Crystals of space group Pm-3m and their lattice parameter a and shear modulus

Calculations with GPAW 26.7.0 at the r2SCAN+D3(BJ) level have now been completed for 6 crystals of space group Pm-3m, and the table gives their lattice parameter a and shear modulus.

| crystal | a (Å) | shear modulus (GPa) |
|---|---|---|
| K3NaH4 | 5.42 | 13 |
| KNa3H4 | 5.02 | 18 |
| Na4H3F | 4.69 | 26 |
| Na4HF3 | 4.61 | 33 |
| SrB6 | 4.18 | 122 |
| CaB6 | 4.12 | 94 |

The highest shear modulus in the table belongs to SrB6, at 122 GPa, and the lowest to K3NaH4, at 13 GPa. As a rule, a larger lattice parameter a goes along with a lower shear modulus in this table. For SrB6 and CaB6, things go the other way: SrB6 leads in lattice parameter a with 4.18 Å against 4.12 Å, but its shear modulus is higher, at 122 GPa compared with 94 GPa.